**Table of Fermi velocity and density of states near the Fermi level for crystals of the CsCl type**

For 12 crystals of the CsCl type, the Fermi velocity and density of states near the Fermi level were computed with PBEsol, using PySCF. The results are given in the table. We took the structures as relaxed with PBE and did not relax them again. No calculation was needed for the mean atomic mass, since it follows from the formula.

| crystal | mean atomic mass (u) | mean Fermi velocity (×10⁵ m/s) | DOS within 0.2 eV of the Fermi level (states/eV per atom) |
|---|---|---|---|
| SmCd | 131 | 0.982 | 4.7 |
| TiCo | 53 | 3.109 | 1.4 |
| CoRh | 81 | 3.124 | 1.4 |
| RuMo | 99 | 3.323 | 2.0 |
| ErZn | 116 | 3.443 | 1.0 |
| ScZn | 55 | 3.493 | 0.9 |
| TiFe | 52 | 4.471 | 0.3 |
| TaW | 182 | 6.813 | 0.7 |
| TiRu | 74 | 7.266 | 0.2 |
| TiOs | 119 | 7.385 | 0.2 |
| NbW | 138 | 7.768 | 0.6 |
| ZnAg | 87 | 14.093 | 0.2 |

Of all the crystals listed, ZnAg has the highest Fermi velocity, at 14.093 ×10⁵ m/s. The lowest value belongs to SmCd, at 0.982 ×10⁵ m/s. The density of states near the Fermi level and the Fermi velocity tend to move in opposite directions here: a higher density of states near the Fermi level usually comes with a lower Fermi velocity. Compare NbW with TiRu. Although NbW has the higher density of states near the Fermi level (0.6 states/eV per atom versus 0.2 states/eV per atom), its Fermi velocity of 7.768 ×10⁵ m/s is higher than the 7.266 ×10⁵ m/s of TiRu.